Effective electron masses of crystals of three elements

The table lists the effective electron masses of 9 crystals of three elements, calculated with LDA in GPAW 26.7.0. Before these calculations, each structure was relaxed with PBE. Unlike the other columns, the mean atomic mass comes from the formula alone.

```
crystal          electron mass (mₑ)  mean atomic mass (u)
TiSiO4 (P-3m1)                  1.1                  23.3
Si3Ge3N8 (Pm)                   0.4                  29.6
Sc5Ga2N7 (C2/m)                 0.3                  33.0
TaGaO4 (Cmc2_1)                 0.7                  52.4
Na2PtO2 (Immm)                  0.9                  54.6
KSbS2 (R-3m)                    0.2                  56.2
Ga2Te2S (Cc)                    0.2                  85.3
Pb2SeS (Imma)                   0.2                 131.4
ZnHg2Te3 (C2)                   0.2                 141.6
```

Crystals that contain oxygen (3 in the table) average 0.9 mₑ in effective electron mass, the remaining ones 0.2 mₑ. Effective electron mass and mean atomic mass tend to run opposite ways: a larger effective electron mass mostly means a lower mean atomic mass. Na2PtO2 is an exception: its effective electron mass is larger than that of Si3Ge3N8 (0.9 mₑ against 0.4 mₑ), yet its mean atomic mass is higher (54.6 u against 29.6 u).